**Calculated formation energy, density and volume per atom across crystals that contain nickel**

For 11 crystals that contain nickel, the table gives the formation energy, density and volume per atom that SevenNet 0.13.0 yields at the SevenNet-l3i5 level. We derive the mean atomic mass from the formula, not from the calculations.

\begin{tabular}{lrrrr}
\hline
crystal & formation energy (eV/atom) & density (g/cm³) & volume per atom (Å³) & mean atomic mass (u) \\
\hline
Ni4N (Pm-3m) & 0.09 & 8.1 & 10.2 & 49.8 \\
CrNi4 (I4/m) & -0.08 & 8.7 & 10.9 & 57.4 \\
FeNi3 (Fm-3m) & 0.00 & 8.7 & 11.1 & 58.0 \\
NiCu3 (Cu3Au type) & 0.01 & 8.9 & 11.6 & 62.3 \\
Ni2Si3 (P-3m1) & -0.33 & 5.5 & 12.2 & 40.3 \\
Co3NiSi8 (Cmmm) & -0.48 & 4.9 & 12.9 & 38.3 \\
NiCu2Sb (Heusler) & 0.13 & 8.9 & 14.3 & 76.9 \\
NiPdW2 (Pmmm) & 0.07 & 15.1 & 14.6 & 133.2 \\
Ni3PtSiPb (P3m1) & -0.18 & 11.4 & 14.7 & 101.1 \\
Ni2Cu3Pd4Sn3 (P3m1) & -0.24 & 9.9 & 15.2 & 90.8 \\
BaNi2As2 (I4/mmm) & -0.68 & 6.6 & 20.3 & 80.9 \\
\hline
\end{tabular}

The table places BaNi2As2 at the top in volume per atom, with 20.3 Å³, and Ni4N at the bottom, with 10.2 Å³. Crystals with a higher mean atomic mass mostly have a larger volume per atom as well. CrNi4 and Co3NiSi8 run against this tendency: CrNi4 has the higher mean atomic mass of the two (57.4 u against 38.3 u), yet its volume per atom, 10.9 Å³, is smaller than that of Co3NiSi8, 12.9 Å³.